# Films with (110) faces: surface energy, mean nearest-neighbour distance and minimum direct gap

Calculated values of surface energy, mean nearest-neighbour distance and minimum direct gap are reported here for 7 films with (110) faces. All calculations used PBEsol as implemented in the unnamed plane-wave code.

```
crystal      crystal structure    film  surface energy (J/m²)  mean nearest-neighbour distance (Å)  minimum direct gap (eV)
CuI(110)           zinc blende  14.8 Å                    0.2                                 2.54                    1.492
HgTe(110)          zinc blende   7.0 Å                    0.2                                 2.77                    0.748
SnSeS(110)                Imma  10.6 Å                    0.3                                 2.57                    0.515
NbBiO4(110)             Cmc2_1   3.8 Å                    0.4                                 1.95                    3.084
MgZnO2(110)             P4/mmm  12.7 Å                    0.9                                 2.11                    2.714
BeSnP2(110)              I-42d   9.5 Å                    1.0                                 2.23                    0.701
SiO2(110)               rutile  14.8 Å                    1.4                                 1.74                    3.893
```

The minimum direct gap ranges from 0.515 eV for SnSeS(110) to 3.893 eV for SiO2(110). A larger minimum direct gap mostly goes with a smaller mean nearest-neighbour distance in this table.

CuI(110) and BeSnP2(110) do not follow this tendency. CuI(110) has the larger minimum direct gap (1.492 eV against 0.701 eV), but its mean nearest-neighbour distance is larger (2.54 Å against 2.23 Å). Mean minimum direct gap: 3.230 eV for the 3 crystals that contain oxygen, 0.864 eV for the remaining ones.